### Computed band gap and lattice parameter a of crystals with the antifluorite structure

This table covers 7 crystals with the antifluorite structure. Its columns show the band gap and lattice parameter a. Each value is the result of a calculation with rSCAN, done in VASP.

```
crystal  band gap (eV)  a (Å)
Na2S              3.08   6.49
Na2Se             2.61   6.78
Al2Au             0.00   6.01
Al2Ru             0.00   5.82
Mg2Ge             0.40   6.36
Al2Cu             0.00   5.73
Mg2Si             0.42   6.32
```

There is a clear trend. A larger lattice parameter a tends to come with a larger band gap. A few crystals may break it. The tendency does not hold for Na2Se and Na2S. With 6.78 Å against 6.49 Å, Na2Se has the larger lattice parameter a, but with 2.61 eV against 3.08 eV, its band gap is smaller. At the top for lattice parameter a stands Na2Se, with 6.78 Å. At the bottom stands Al2Cu, with 5.73 Å. Group the crystals by whether they contain aluminium. The 3 that do have a mean lattice parameter a of 5.85 Å. The others have 6.49 Å.